# Crystals that contain calcium: density and mean nearest-neighbour distance

This table gives density and mean nearest-neighbour distance for 15 crystals that contain calcium. They were computed in SevenNet at the SevenNet-0 level. The mean atomic mass is not a calculated result but follows from the formula.

| crystal | structure | density (g/cm³) | mean nearest-neighbour distance (Å) | mean atomic mass (u) |
|---|---|---|---|---|
| Ca2ScVO6 | I4/m | 3.82 | 2.03 | 27 |
| BaCaTi2O6 | P4mm | 4.75 | 2.04 | 37 |
| CaMgRh4O8 | F-43m | 5.81 | 2.09 | 43 |
| CaMnO2 | Pmmm | 4.13 | 2.30 | 32 |
| CaAlF5 | C2/c | 2.83 | 1.87 | 23 |
| Ca8Bi3SbO2 | Amm2 | 4.86 | 2.72 | 79 |
| CaSi2 | P6/mmm | 2.60 | 2.63 | 32 |
| CaHfSnPbO6 | F-43m | 7.66 | 2.22 | 64 |
| Ca3CdCu2O6 | P2/m | 4.88 | 2.08 | 38 |
| CaZn2SbN | Pmmm | 5.50 | 2.36 | 61 |
| CaSb2O6 | Fm-3m | 5.15 | 2.06 | 42 |
| CaAl2 | cubic Laves | 2.42 | 3.00 | 31 |
| CaCuSO | Pmmm | 3.93 | 2.25 | 38 |
| CaPd2Si2 | I4/mmm | 5.79 | 2.59 | 62 |
| CaTe2 | Pa-3 | 4.51 | 2.92 | 98 |

A higher density is, as a rule, accompanied by a higher mean atomic mass. The tendency does not hold for CaMgRh4O8 and CaTe2. Although the density of CaMgRh4O8, 5.81 g/cm³, is higher than that of CaTe2, 4.51 g/cm³, its mean atomic mass of 43 u is lower than the 98 u of CaTe2. CaTe2 is less dense than CaMgRh4O8 even with heavier atoms. Density equals mean atomic mass over volume per atom, and the atoms of CaTe2 occupy more space (36.3 Å³ against 12.3 Å³). That volume difference is the cause. The density is highest for CaHfSnPbO6 (7.66 g/cm³) and lowest for CaAl2 (2.42 g/cm³). Ca8Bi3SbO2 and Ca3CdCu2O6 have nearly the same density, 4.86 g/cm³ and 4.88 g/cm³, but clearly different mean atomic masses, 79 u and 38 u.